Below are 9 crystals that contain strontium. Their density of states near the Fermi level and mean nearest-neighbour distance come from LDA calculations carried out in SIESTA.

```
crystal           structure  DOS within 0.2 eV of the Fermi level (states/eV per atom)  mean nearest-neighbour distance (Å)
SrPt2           cubic Laves                                                      0.659                                 2.88
BaSrRu2O6              Amm2                                                      0.628                                 2.10
SrPd2Si2             I4/mmm                                                      0.559                                 2.61
SrFe2As2             I4/mmm                                                      0.553                                 2.47
SrIrPb2O6             Fm-3m                                                      0.547                                 2.14
SrAl2           cubic Laves                                                      0.508                                 3.03
Sr2ZrNbO6              I4/m                                                      0.222                                 2.13
SrSbO3     cubic perovskite                                                      0.140                                 2.25
SrCd3O4               Pm-3m                                                      0.140                                 2.38
```

No clear link between mean nearest-neighbour distance and density of states near the Fermi level can be seen in these values. The 5 crystals that contain oxygen have a mean density of states near the Fermi level of 0.335 states/eV per atom, the others one of 0.570 states/eV per atom.